## Computed transverse speed of sound, Young's modulus and formation energy for a set of crystals that contain oxygen

We start with 7 crystals that contain oxygen. Their transverse speed of sound, Young's modulus and formation energy were calculated with PBE in VASP 6.6.1, and the table shows the results.

\begin{tabular}{lrrr}
\hline
crystal & transverse speed of sound (km/s) & Young's modulus (GPa) & formation energy (eV/atom) \\
\hline
CaNb2O6 (Fm-3m) & 4.81 & 256.49 & -2.794 \\
ScAl2InO6 (R3) & 4.37 & 241.90 & -2.698 \\
Li6MoO6 (R-3) & 4.03 & 124.12 & -2.039 \\
TaVO4 (Cmmm) & 3.59 & 243.28 & -2.585 \\
InFeO3 (cubic perovskite) & 3.13 & 172.69 & -1.001 \\
V2Pb2O7 (Fd-3m) & 3.11 & 188.50 & -1.801 \\
LaAsO4 (I4\_1/amd) & 2.66 & 95.57 & -2.389 \\
\hline
\end{tabular}

Crystals with a higher transverse speed of sound tend to have a lower formation energy, although the trend is not strict. Not every pair follows this pattern. Compare InFeO3 and LaAsO4: InFeO3 has the higher transverse speed of sound, 3.13 km/s to 2.66 km/s, and still its formation energy, -1.001 eV/atom, is higher than the -2.389 eV/atom of LaAsO4.

Although the transverse speed of sound is almost equal for InFeO3 (3.13 km/s) and V2Pb2O7 (3.11 km/s), their formation energy differs clearly, -1.001 eV/atom against -1.801 eV/atom. At one end of the range is InFeO3, whose formation energy is highest in the table at -1.001 eV/atom, and at the other end is CaNb2O6, whose formation energy is lowest, at -2.794 eV/atom.